## Band gap, formation energy and volume per atom for a set of crystals that contain selenium

For 8 crystals that contain selenium, the band gap, formation energy and volume per atom were calculated with PBE, using VASP 6.6.1. The values are collected below.

\begin{tabular}{lrrrr}
\hline
crystal & structure & band gap (eV) & formation energy (eV/atom) & volume per atom (Å³) \\
\hline
Sr4Te3Se & Pm-3m & 1.853 & -1.7976 & 36.432 \\
Mg6Te5Se & P31m & 2.250 & -0.9352 & 33.075 \\
Zn6Te2SeS3 & P3m1 & 0.194 & -0.6154 & 23.763 \\
KGdSeO & R3m & 1.216 & -2.1117 & 22.862 \\
CdW6PbSe6 & P-6 & 0.000 & -0.1616 & 22.754 \\
Sc2GeSe2S2 & Imm2 & 0.614 & -1.2536 & 22.509 \\
ZrHfNb2Se8 & P2/m & 0.000 & -0.6601 & 21.971 \\
ZnSeO4 & F-43m & 0.000 & -0.0461 & 17.316 \\
\hline
\end{tabular}

The volume per atom and the band gap tend to go together. A larger volume per atom usually comes with a larger band gap. Compare Sr4Te3Se and Mg6Te5Se: the volume per atom is 36.432 Å³ for Sr4Te3Se and 33.075 Å³ for Mg6Te5Se, while the band gap is 1.853 eV and 2.250 eV. So here the larger volume per atom goes with the smaller band gap.

The volume per atom is almost equal for KGdSeO (22.862 Å³) and CdW6PbSe6 (22.754 Å³), but the band gap is 1.216 eV for the first and 0.000 eV for the second. Taking only the 3 crystals that contain tellurium, the mean band gap comes to 1.432 eV, against 0.366 eV for the remaining ones.